Table of Fermi velocity, density of states near the Fermi level and lattice parameter a for crystals of the WC type

For 9 crystals of the WC type we calculated Fermi velocity, density of states near the Fermi level and lattice parameter a with RPBE, using SIESTA 5.4.2, and collected the results in the table.

| crystal | mean Fermi velocity (×10⁵ m/s) | DOS within 0.2 eV of the Fermi level (states/eV per atom) | a (Å) |
|---|---|---|---|
| SiC | 10.857 | 0.288 | 2.8903 |
| AlCu | 8.906 | 0.233 | 2.7901 |
| WP | 6.461 | 0.407 | 3.2633 |
| MoP | 5.884 | 0.415 | 3.2608 |
| MoC | 5.448 | 0.220 | 2.9267 |
| TaP | 4.141 | 0.150 | 3.3367 |
| AgRu | 4.101 | 1.023 | 2.7793 |
| CoAg | 3.472 | 0.979 | 2.7553 |
| AgIr | 2.906 | 1.217 | 2.7718 |

The lattice parameter a ranges from 2.7553 Å for CoAg up to 3.3367 Å for TaP. Crystals with a larger lattice parameter a mostly have a lower density of states near the Fermi level. Compare MoP with AlCu. With 3.2608 Å, MoP has a larger lattice parameter a than AlCu (2.7901 Å), and still its density of states near the Fermi level of 0.415 states/eV per atom is higher than that of AlCu, which is 0.233 states/eV per atom. AlCu and AgRu have nearly the same lattice parameter a (2.7901 Å and 2.7793 Å) but clearly different densities of states near the Fermi level: 0.233 states/eV per atom and 1.023 states/eV per atom. A mean lattice parameter a of 3.2869 Å holds for the 3 crystals that contain phosphorus, compared with 2.8189 Å for the others.